The table lists phonon-limited resistivity at 300 K, electron mean free path at 300 K and lattice parameter a for 18 crystals with the Heusler structure. All values were calculated with r2SCAN in the unnamed plane-wave code.

```
crystal  resistivity from phonons at 300 K (μΩ cm)  electron mean free path at 300 K (nm)   a (Å)
TiAlNi2                                         46                                      2  5.8470
TaNbMo2                                          5                                     16  6.4349
Al2RhIr                                          5                                     61  5.9722
TaNbW2                                           6                                     12  6.4535
MgScZn2                                         10                                     13  6.5370
ScInCu2                                         14                                     10  6.3616
TiAlRu2                                         24                                      4  6.0526
Al2CoRu                                          3                                     33  5.8206
Al2NiRu                                          7                                     27  5.8459
Ti2RuMo                                         11                                      6  6.2115
Al2CoAg                                         15                                      8  6.0138
AlGaNi2                                          7                                     14  5.7369
TaWMo2                                           5                                     19  6.3713
Al2NiAg                                          7                                     18  6.0483
Ti2CuMo                                         17                                      6  6.1963
TaW2Mo                                           5                                     19  6.3820
Al2CoIr                                          4                                     75  5.8439
Ti2AlMo                                         35                                      4  6.3341
```

A tendency is seen: as the phonon-limited resistivity at 300 K rises, the electron mean free path at 300 K mostly falls. The trend is not followed by Al2NiRu and TaNbMo2. The phonon-limited resistivity at 300 K of Al2NiRu is higher (7 μΩ cm, against 5 μΩ cm for TaNbMo2), while the electron mean free path at 300 K of Al2NiRu, at 27 nm, is longer than the 16 nm of TaNbMo2. The electron mean free path at 300 K ranges from 2 nm for TiAlNi2 to 75 nm for Al2CoIr.